Densities of states near the Fermi level for crystals that contain aluminium

The table below lists the densities of states near the Fermi level of 14 crystals that contain aluminium, calculated with r2SCAN+rVV10 in VASP 6.6.1. All calculations use structures relaxed beforehand with r2SCAN. The column of mean atomic mass derives from the chemical formula rather than from the calculations.

| crystal | structure | DOS within 0.2 eV of the Fermi level (states/eV per atom) | mean atomic mass (u) |
|---|---|---|---|
| NaAlSi | P4/nmm | 0.11 | 26.02 |
| Sc2AlSi2 | P4/mbm | 0.30 | 34.61 |
| TiAl4Co2 | Cm | 0.56 | 39.09 |
| Al5Ag | C2/m | 0.34 | 40.46 |
| Al2CoNi | P2_1 | 0.73 | 42.90 |
| BaAl2PbO6 | P4/mmm | 0.49 | 49.45 |
| Al2TeS | Fmmm | 0.10 | 53.41 |
| Al4CoNi2Pt | P4/mmm | 0.44 | 59.92 |
| HfAl3 | I4/mmm | 0.27 | 64.86 |
| MgAlAg2 | Heusler | 0.20 | 66.76 |
| Al4CoPtIr2 | Cmmm | 0.21 | 93.30 |
| Hf2AlC | P6_3/mmc | 0.28 | 98.99 |
| AlW3Mo4 | P2 | 0.51 | 120.29 |
| TiAlIr4 | F-43m | 0.77 | 140.62 |

Of all entries, TiAlIr4 has the highest density of states near the Fermi level (0.77 states/eV per atom) and Al2TeS the lowest (0.10 states/eV per atom). The mean atomic mass and the density of states near the Fermi level show no clear relation in this table.